## Data set of surface energy and mean nearest-neighbour distance for films with (111) faces

For 6 films with (111) faces, the table reports the surface energy and mean nearest-neighbour distance. These are calculated values: SIESTA was used with AM05 throughout.

| crystal | crystal structure | film | surface energy (J/m²) | mean nearest-neighbour distance (Å) |
|---|---|---|---|---|
| Fe(111) | bcc | 10.5 Å | 3.478 | 2.35 |
| Cu3Pt(111) | Cu3Au type | 10.6 Å | 1.984 | 2.56 |
| Cu2O(111) | Pn-3m | 4.9 Å | 0.957 | 1.84 |
| VZn3(111) | Cu3Au type | 8.7 Å | 2.370 | 2.55 |
| NiCu3(111) | Cu3Au type | 8.2 Å | 2.179 | 2.46 |
| Ni(111) | fcc | 6.0 Å | 2.669 | 2.42 |

Of all crystals in the table, Cu3Pt(111) has the largest mean nearest-neighbour distance (2.56 Å) and Cu2O(111) the smallest (1.84 Å). The surface energy does not follow the mean nearest-neighbour distance in any clear way here.